The table lists Debye temperature, Fermi velocity and elastic constant C12 for 7 crystals that contain selenium. I calculated all values with PBEsol in VASP 6.6.1.

```
crystal           elastic Debye temperature (K)  mean Fermi velocity (×10⁵ m/s)  C12 (GPa)
Cd2SeS (R-3m)                               272                            3.19       55.5
PdPtSe2 (P-3m1)                             125                            4.74      140.1
MnSe (rock salt)                            310                            5.64       17.0
CdHgTeSe (R3m)                              152                            5.35       37.0
NbSeF2 (P4/mmm)                             385                            4.95       17.3
InSe (rock salt)                            176                            8.80       47.1
HgPbSe2 (P4/mmm)                            174                            6.72       56.8
```

Where the Debye temperature is higher, the elastic constant C12 is mostly lower. One exception: Cd2SeS has a higher Debye temperature than CdHgTeSe, 272 K against 152 K, but its elastic constant C12 is higher, 55.5 GPa against 37.0 GPa. Of all entries, NbSeF2 has the highest Debye temperature (385 K) and PdPtSe2 the lowest (125 K).